Data for crystals of space group P3m1: degree of spin polarisation near the Fermi level, net spin moment per atom and density of states near the Fermi level

The following table contains calculated values of the degree of spin polarisation near the Fermi level, net spin moment per atom and density of states near the Fermi level for 6 crystals of space group P3m1. The calculations were carried out in SIESTA 5.4.2 with PBEsol. The mean atomic mass is determined by the formula alone and does not come from the calculations.

| crystal | degree of spin polarisation (%) | net moment per atom (μB) | DOS within 0.2 eV of the Fermi level (states/eV per atom) | mean atomic mass (u) |
|---|---|---|---|---|
| InCoCu | 55.8 | 0.299 | 1.03 | 79 |
| FeCoPt | 67.4 | 1.555 | 1.17 | 103 |
| TiNbCrN3 | 10.9 | 0.381 | 0.39 | 39 |
| Mn3Cu3Sb2P | 26.5 | 1.437 | 0.48 | 70 |
| NbCrRu2N4 | 27.7 | 0.193 | 0.80 | 50 |
| In2CoAu | 65.2 | 0.317 | 0.88 | 121 |

Crystals with a higher density of states near the Fermi level mostly have a higher degree of spin polarisation near the Fermi level as well. InCoCu and In2CoAu run against this tendency. Although InCoCu has the higher density of states near the Fermi level (1.03 states/eV per atom, compared with 0.88 states/eV per atom for In2CoAu), its degree of spin polarisation near the Fermi level of 55.8 % is lower than the 65.2 % of In2CoAu.

In this set, the degree of spin polarisation near the Fermi level is highest for FeCoPt and lowest for TiNbCrN3, with values of 67.4 % and 10.9 %. For the 3 crystals that contain cobalt, the mean degree of spin polarisation near the Fermi level is 62.8 %. For the remaining crystals it is 21.7 %. Calculations of this kind do not show whether all of these crystals can be made, and some of them exist only on paper.